**Elastic constant C11, maximum zone-centre phonon frequency without LO shift and minimum optical phonon frequency of crystals of space group P3m1 that contain sulfur**

The workflow computed elastic constant C11, maximum zone-centre phonon frequency without LO shift and minimum optical phonon frequency for 9 crystals of space group P3m1 that contain sulfur. It used r2SCAN as the method and GPAW as the program. The results are collected in the following table.

```
crystal	C11 (GPa)	max. phonon at Γ, no LO shift (cm⁻¹)	min. optical phonon at Γ (cm⁻¹)
Zn3HgSe2S2	98.7	335.21	28.2
MgHg2S3	85.3	347.14	22.8
Zn2Hg2SeS3	84.0	328.10	23.0
Cd3TeSeS	74.9	266.45	25.3
Zn2HgTe2S	73.6	302.19	22.5
Hg3TeS2	71.4	267.34	10.7
Hg3TeSeS	69.2	238.48	14.0
Cd2HgTe2S	68.0	258.67	20.8
Pb4TeSeS2	37.4	220.26	21.4
```

For Zn3HgSe2S2, the elastic constant C11 is 98.7 GPa. No other crystal in the table reaches this value. At the other end, Pb4TeSeS2 has the lowest elastic constant C11, 37.4 GPa. As a rule, the maximum zone-centre phonon frequency without LO shift is higher in crystals whose elastic constant C11 is higher. Compare Zn3HgSe2S2 with MgHg2S3. The elastic constant C11 is 98.7 GPa for Zn3HgSe2S2 and 85.3 GPa for MgHg2S3, so it is higher for Zn3HgSe2S2. The maximum zone-centre phonon frequency without LO shift is 335.21 cm⁻¹ for Zn3HgSe2S2 and 347.14 cm⁻¹ for MgHg2S3, which is lower for Zn3HgSe2S2. The 6 crystals that contain tellurium have a mean elastic constant C11 of 65.8 GPa. The other crystals have a mean elastic constant C11 of 89.3 GPa.